Calculations with PET-OMAD-S in UPET were carried out for 10 crystals that contain nitrogen. The table gives the resulting minimum optical phonon frequency, maximum zone-centre phonon frequency without LO shift, Young's modulus and density.

```
crystal      structure  min. optical phonon at Γ (cm⁻¹)  max. phonon at Γ, no LO shift (cm⁻¹)  Young's modulus (GPa)  density (g/cm³)
TaNb4CN4          Amm2                            98.01                                   610                    453              9.6
TaMoN           P4/nmm                           119.22                                   616                    409             13.3
ZrHfTiN3          Imm2                           151.91                                   583                    355              9.2
Nb5C2N3           R-3m                            85.80                                   654                    336              8.2
Sc6GaN7           R-3m                            83.92                                   657                    317              4.8
Os2P2NCl            Pc                           124.20                                   555                    306              9.9
Y2Sc2InN5          R3m                            86.69                                   604                    276              5.9
HfTiN           Pmn2_1                           111.37                                   565                    274              9.9
TaW3CN3             Cm                            63.59                                   741                    161             13.4
Al3Ga5As5N3       P3m1                            33.01                                   703                     96              4.9
```

Across the table, the maximum zone-centre phonon frequency without LO shift tends to decrease as the minimum optical phonon frequency increases, though not in every case. The tendency does not hold for TaMoN and Y2Sc2InN5: with 119.22 cm⁻¹ the minimum optical phonon frequency of TaMoN is higher than the 86.69 cm⁻¹ of Y2Sc2InN5, while the maximum zone-centre phonon frequency without LO shift of TaMoN, 616 cm⁻¹, is higher than that of Y2Sc2InN5, 604 cm⁻¹. No crystal in the table exceeds the maximum zone-centre phonon frequency without LO shift of TaW3CN3, which is 741 cm⁻¹, and none falls below that of Os2P2NCl, which is 555 cm⁻¹. Averaged over the 3 crystals that contain carbon, the maximum zone-centre phonon frequency without LO shift is 668 cm⁻¹. For the others, the average is 612 cm⁻¹.

These results do not demonstrate that all of the crystals can be made, and some exist only as hypothetical structures.